A table of volume per atom, elastic constant C33 and shear modulus for crystals of space group P-3m1 that contain sulfur

For 11 crystals of space group P-3m1 that contain sulfur, the volume per atom, elastic constant C33 and shear modulus were computed with PET-OMat-S+D3(BJ). The program used was UPET. The table summarises the results.

| crystal | volume per atom (Å³) | C33 (GPa) | shear modulus (GPa) |
|---|---|---|---|
| Bi3Te2S | 31.46 | 46.15 | 15.5 |
| ZrHfS4 | 21.66 | 53.18 | 28.4 |
| Al2S3 | 18.05 | 56.46 | 29.3 |
| Pt3SnS8 | 18.64 | 47.43 | 39.5 |
| PtSn2S6 | 20.67 | 29.23 | 26.5 |
| HfSnS4 | 22.07 | 42.02 | 26.4 |
| Ga2S3 | 18.72 | 59.00 | 32.3 |
| In2SeS | 27.87 | 39.60 | 16.4 |
| ZrSn4S10 | 22.45 | 35.17 | 24.2 |
| In2S3 | 22.29 | 39.87 | 21.8 |
| HfTiS4 | 19.95 | 53.92 | 29.3 |

Broadly speaking, the shear modulus increases with the elastic constant C33 in this set, so that a higher elastic constant C33 generally means a higher shear modulus. Not every crystal fits this picture. For Bi3Te2S the elastic constant C33 is 46.15 GPa, which is higher than the 29.23 GPa of PtSn2S6, but for PtSn2S6 the shear modulus is 26.5 GPa, and that of Bi3Te2S, 15.5 GPa, is lower. Averaged over the 4 crystals that contain tin, the elastic constant C33 comes to 38.46 GPa, compared with 49.74 GPa for the others. As we go down the group in the series Al2S3 56.46 GPa, Ga2S3 59.00 GPa, In2S3 39.87 GPa, the elastic constant C33 does not follow a steady trend. The elastic constant C33 ranges from 29.23 GPa for PtSn2S6 to 59.00 GPa for Ga2S3.